The minimum direct gaps of 14 crystals that contain arsenic were computed with VASP, using r2SCAN+D3(BJ), and are shown in the following table. The calculations used structures that had first been relaxed with PBE. Mind that the mean atomic mass is not calculated here. It is fixed by the chemical formula. It should be remembered that not all of these crystals need be makeable. The calculations do not decide this, and some exist only on paper.

```
crystal       structure  minimum direct gap (eV)  mean atomic mass (u)
BAs         zinc blende                    3.423                    43
Al3As2P            P3m1                    2.574                    44
Al3AsP2           I-4m2                    2.233                    36
LiGaAsCl     I2_12_12_1                    1.485                    47
Al4SbAsP2           R3m                    1.034                    46
Ga3As2P            P3m1                    0.963                    65
KNaGeAs2           Ima2                    0.963                    57
Na3AsP2H18        P-3m1                    0.959                     9
AlGa3InAs5         Imm2                    0.646                    73
In3AsP2            C222                    0.515                    80
Ga3SbAsP             Cm                    0.506                    73
ZnGeAs2           I-42d                    0.330                    72
In2AsP             Pmm2                    0.324                    84
AlGaIn2As4         P3m1                    0.184                    78
```

In most cases, the crystals with a larger minimum direct gap are those with a lower mean atomic mass. Compare LiGaAsCl with Na3AsP2H18. The minimum direct gap of LiGaAsCl is larger (1.485 eV against 0.959 eV), while its mean atomic mass is higher (47 u against 9 u), contrary to the tendency.